### Calculated density of states near the Fermi level, lattice parameter a and minimum optical phonon frequency of crystals of the NiAs type

We calculated the density of states near the Fermi level, lattice parameter a and minimum optical phonon frequency of 8 crystals of the NiAs type with PBEsol, running the unnamed code, and the values are set out in the table below.

| crystal | DOS within 0.2 eV of the Fermi level (states/eV per atom) | a (Å) | min. optical phonon at Γ (cm⁻¹) |
|---|---|---|---|
| TiSe | 0.57 | 3.358 | 174.61 |
| NbS | 0.66 | 3.255 | 154.69 |
| NiSb | 0.52 | 3.914 | 133.29 |
| CoTe | 0.79 | 3.853 | 104.42 |
| NiBi | 0.64 | 4.112 | 96.79 |
| GaAs | 0.41 | 3.692 | 91.89 |
| NbPt | 1.01 | 4.024 | 82.25 |
| LiAu | 0.24 | 3.953 | 81.02 |

The largest lattice parameter a in the table was that of NiBi, 4.112 Å, and the smallest was that of NbS, 3.255 Å. As a tendency, the lattice parameter a decreased across the table as the minimum optical phonon frequency increased. One exception was NiSb: its minimum optical phonon frequency was higher than that of GaAs (133.29 cm⁻¹ against 91.89 cm⁻¹), yet its lattice parameter a, 3.914 Å, was larger than the 3.692 Å of GaAs. Similarly, NiBi showed a higher minimum optical phonon frequency than LiAu (96.79 cm⁻¹ and 81.02 cm⁻¹, respectively) and nevertheless a lattice parameter a that was larger (4.112 Å and 3.953 Å).